Crystals that contain scandium and their calculated minimum direct gap and formation energy

Gathered in the table are 17 crystals that contain scandium, together with their minimum direct gap and formation energy as calculated with VASP 6.6.1 using PBE.

\begin{tabular}{lrrr}
\hline
crystal & structure & minimum direct gap (eV) & formation energy (eV/atom) \\
\hline
ScAlGa2N4 & R3m & 1.975 & -0.73 \\
ScZr2TaO8 & I-4 & 3.812 & -3.27 \\
ScF3 & R-3c & 6.098 & -3.97 \\
Sc2CO & R3m & 1.132 & -1.57 \\
KScTi2O6 & Amm2 & 3.115 & -2.90 \\
Ca2Sc2O5 & Ima2 & 3.634 & -3.23 \\
Sc2AlGaN4 & P4/mmm & 0.711 & -1.13 \\
Rb3ScI6 & Fm-3m & 2.416 & -1.47 \\
ScIn2N3 & Cmc2\_1 & 1.641 & -0.48 \\
ScAl2BP4 & P3m1 & 0.819 & -0.39 \\
SrSc4PbO8 & Amm2 & 2.817 & -3.04 \\
YSc3O6 & R3 & 4.351 & -3.53 \\
Sc6GaN7 & Immm & 0.505 & -1.62 \\
YScO3 & P2/m & 3.988 & -3.47 \\
LaYSc2O6 & P4/mmm & 2.563 & -3.21 \\
KScSn2O6 & Pmm2 & 1.466 & -1.98 \\
ScGa2In3N6 & P3m1 & 0.444 & -0.32 \\
\hline
\end{tabular}

The data suggest that the formation energy is generally lower in crystals whose minimum direct gap is larger. One pair that goes against it is ScIn2N3 and Sc6GaN7. Although ScIn2N3 has the larger minimum direct gap, 1.641 eV compared with 0.505 eV, its formation energy of -0.48 eV/atom is higher than the -1.62 eV/atom of Sc6GaN7.

The largest minimum direct gap in the set belongs to ScF3 (6.098 eV), and the smallest to ScGa2In3N6 (0.444 eV). Those 4 crystals in the table that contain gallium show a mean minimum direct gap of 0.909 eV, the rest one of 2.912 eV.

Some of the crystals considered here exist only on paper, and calculations of this kind do not reveal whether all of them can be made.